Using VASP 6.6.1 and the PBEsol method, we computed the defect formation energy, gap between filled and empty levels and outward shift of the neighbours for 7 point defects in crystals that contain sulfur, and the table gathers them in one place.

| crystal | crystal structure | defect | defect formation energy (eV) | gap between filled and empty levels (eV) | mean outward shift of neighbours (Å) |
|---|---|---|---|---|---|
| GeSnSeS | R3m | Ge vacancy, cell of 27 atoms | 0.532 | 0.000 | 0.12 |
| CsLuS2 | P6_3/mmc | Cs vacancy, cell of 31 atoms | 2.881 | 0.000 | 0.03 |
| FeRuS4 | P2/m | Fe vacancy, +1.5% biaxial strain in the (010) plane, cell of 23 atoms | 3.018 | 0.000 | 0.07 |
| Zn2SeS | Cm | S vacancy (site 1 of 3), cell of 35 atoms | 3.617 | 1.866 | -0.15 |
| MgSc2S4 | spinel | Mg-on-S antisite, cell of 28 atoms | 3.892 | 0.000 | 0.57 |
| Na6LiAgS4 | C2/m | S vacancy (next to 1 Li), cell of 23 atoms | 3.916 | 0.445 | 0.06 |
| Mg6SO5 | P2/m | O vacancy (site 2 of 3), cell of 23 atoms | 6.673 | 2.299 | 0.02 |

Of all the crystals in the table, the Mg-on-S antisite in MgSc2S4 has the largest outward shift of the neighbours, at 0.57 Å, and the S vacancy in Zn2SeS has the smallest, at -0.15 Å. As a rule of thumb, the outward shift of the neighbours runs against the gap between filled and empty levels here. A crystal whose gap between filled and empty levels is larger mostly has an outward shift of the neighbours that is smaller. Compare the S vacancy in Na6LiAgS4 and the Cs vacancy in CsLuS2: the gap between filled and empty levels is larger for the S vacancy in Na6LiAgS4 (0.445 eV, against 0.000 eV), while the outward shift of the neighbours is larger (0.06 Å, against 0.03 Å).